Crystals with the diamond structure compared by volume per atom and density

Tabulated are calculated volume per atom and density (revPBE, VASP) for 16 crystals with the diamond structure.

| crystal | volume per atom (Å³) | density (g/cm³) |
|---|---|---|
| Al | 28.1 | 2 |
| Si | 20.7 | 2 |
| C | 5.8 | 3 |
| Te | 47.7 | 4 |
| Cd | 40.8 | 5 |
| Zr | 32.0 | 5 |
| Cu | 20.0 | 5 |
| Ag | 31.8 | 6 |
| Fe | 14.6 | 6 |
| Bi | 49.6 | 7 |
| Tl | 48.1 | 7 |
| Pb | 45.4 | 8 |
| Hg | 43.6 | 8 |
| Rh | 21.4 | 8 |
| Ru | 20.6 | 8 |
| Pt | 24.5 | 13 |

Here the density does not follow the volume per atom in any evident way. Dividing the mean atomic mass (u) by the volume per atom (Å³) and multiplying by 1.6605 yields the density in g/cm³.